Using VASP, the substitution energy, distance to the site's neighbours and change in volume per atom of 10 point defects in crystals that contain antimony were calculated with PBEsol. The results are set out in the table below.

| crystal | crystal structure | defect | substitution energy (eV) | mean distance to neighbours (Å) | change in volume (%) |
|---|---|---|---|---|---|
| La4Sb3 | I-43d | In-doped, cell of 28 atoms | 1.771 | 3.3462 | 0.287 |
| Al4Sb2AsP | R3m | Ge-doped, cell of 32 atoms | 1.421 | 2.5391 | 0.419 |
| Al2Ga2Sb3As | R3m | Si-doped, cell of 32 atoms | 1.145 | 2.6308 | 0.054 |
| CaCuSb | P6_3/mmc | Se-doped, cell of 24 atoms | -0.210 | 2.4994 | -1.565 |
| Al2SbAs | R3m | Sn-doped, cell of 28 atoms | 1.101 | 2.6046 | -0.143 |
| K3Au3Sb2 | R-3m | Na-doped, cell of 32 atoms | 0.264 | 3.5739 | -0.956 |
| Zn2Ni2SbAs | P4mm | Ga-doped, cell of 24 atoms | -0.335 | 2.6585 | -0.355 |
| K2Hg2BiSb | P-6m2 | Ag-doped, cell of 24 atoms | 0.546 | 2.7315 | -0.020 |
| GaInSbAs | P3m1 | Si-doped, cell of 36 atoms | 1.137 | 2.5308 | 0.177 |
| TiSb2 | I4/mcm | Ge-doped, cell of 24 atoms | 0.305 | 2.8406 | -1.286 |

By and large, change in volume per atom and substitution energy rise together in this table, with a larger change in volume per atom usually meaning a higher substitution energy. The tendency has exceptions. One is Ga-doped Zn2Ni2SbAs, which has a larger change in volume per atom than Ge-doped TiSb2 (-0.355 % against -1.286 %) but a substitution energy of -0.335 eV, lower than the 0.305 eV of Ge-doped TiSb2. The highest substitution energy in the table belongs to In-doped La4Sb3, at 1.771 eV, and the lowest to Ga-doped Zn2Ni2SbAs, at -0.335 eV. These are neutral defects, and the energies quoted assume that atoms are exchanged with the pure elements.